# Results for crystals of space group P-4m2: minimum direct gap, mean nearest-neighbour distance and density

The table lists the minimum direct gap, mean nearest-neighbour distance and density of 11 crystals of space group P-4m2, calculated with LAK in VASP.

\begin{tabular}{lrrr}
\hline
crystal & minimum direct gap (eV) & mean nearest-neighbour distance (Å) & density (g/cm³) \\
\hline
GaAl3N4 & 4.30 & 1.9054 & 3.973 \\
MgCdS2 & 2.88 & 2.4877 & 3.399 \\
YGaN2 & 2.30 & 2.0936 & 5.144 \\
MgCdSe2 & 2.27 & 2.6161 & 4.309 \\
YCuS2 & 2.02 & 2.4653 & 3.715 \\
MgCdTe2 & 2.00 & 2.8442 & 4.511 \\
Zn2TeSe & 1.69 & 2.5804 & 5.202 \\
InBP2 & 1.01 & 2.2026 & 4.238 \\
Ga3InAs4 & 0.65 & 2.5279 & 5.093 \\
GaIn3N4 & 0.39 & 2.1191 & 6.501 \\
Si7C & 0.27 & 2.2302 & 2.456 \\
\hline
\end{tabular}

The minimum direct gap ranges from 0.27 eV for Si7C to 4.30 eV for GaAl3N4. In this table, minimum direct gap and density show no clear relation. The mean minimum direct gap is 0.68 eV among the 3 crystals that contain indium and 2.22 eV among the others.